**Computed density, effective electron mass and volume per atom for crystals of space group Pm that contain sulfur**

Using VASP 6.6.1 and rVV10, we obtained the density, effective electron mass and volume per atom of 8 crystals of space group Pm that contain sulfur, listed in the table that follows. Not all of these crystals are necessarily accessible in practice, since calculations of this kind cannot show whether they can be made, and some exist only on paper.

```json
[
  {"crystal": "Cu2C2SN2O", "density (g/cm³)": 2.96, "electron mass (mₑ)": 0.925, "volume per atom (Å³)": 15.95},
  {"crystal": "Au2C2SN2O", "density (g/cm³)": 5.67, "electron mass (mₑ)": 0.823, "volume per atom (Å³)": 18.07},
  {"crystal": "Na2C2SN2O", "density (g/cm³)": 1.82, "electron mass (mₑ)": 0.757, "volume per atom (Å³)": 16.63},
  {"crystal": "Th2Se3S3", "density (g/cm³)": 5.87, "electron mass (mₑ)": 0.523, "volume per atom (Å³)": 28.18},
  {"crystal": "Th2SeS5", "density (g/cm³)": 5.43, "electron mass (mₑ)": 0.514, "volume per atom (Å³)": 26.90},
  {"crystal": "ThSe2S", "density (g/cm³)": 6.10, "electron mass (mₑ)": 0.399, "volume per atom (Å³)": 28.74},
  {"crystal": "Sn4TeSeS2", "density (g/cm³)": 5.30, "electron mass (mₑ)": 0.340, "volume per atom (Å³)": 29.18},
  {"crystal": "Ge4TeSe2S", "density (g/cm³)": 4.89, "electron mass (mₑ)": 0.233, "volume per atom (Å³)": 25.80}
]
```

- The effective electron mass ranges from 0.233 mₑ for Ge4TeSe2S to 0.925 mₑ for Cu2C2SN2O.
- The volume per atom and the effective electron mass largely run against each other here: a larger volume per atom usually comes with a smaller effective electron mass.
- One exception is given by Th2Se3S3 and Ge4TeSe2S: the volume per atom is larger for Th2Se3S3 (28.18 Å³) than for Ge4TeSe2S (25.80 Å³), while the effective electron mass is larger for Th2Se3S3 (0.523 mₑ) than for Ge4TeSe2S (0.233 mₑ).